### Values of lattice parameter c, volume per atom, band gap and lattice parameter b for crystals of space group Pmmm

Each of the 6 crystals of space group Pmmm below is given with its lattice parameter c, volume per atom, band gap and lattice parameter b. These were calculated with AM05 in Quantum ESPRESSO. Band gaps from AM05 are usually smaller than measured ones.

```
crystal     c (Å)  volume per atom (Å³)  band gap (eV)  b (Å)
Mg3ZnO4    5.9884                   9.5          2.860  4.236
Sc3AlN4    6.1657                  10.5          0.208  4.416
Sc2AlInN4  6.2783                  10.9          0.802  4.464
KNaTaNbO6  5.6231                  12.6          1.835  5.621
TiPdSi2    3.9749                  13.8          0.000  3.961
TiPtSi2    4.1121                  13.8          0.000  3.877
```

In general, the larger the band gap, the smaller the volume per atom. An exception is KNaTaNbO6. It has a larger band gap than Sc3AlN4 (1.835 eV and 0.208 eV), yet a larger volume per atom (12.6 Å³ and 10.5 Å³).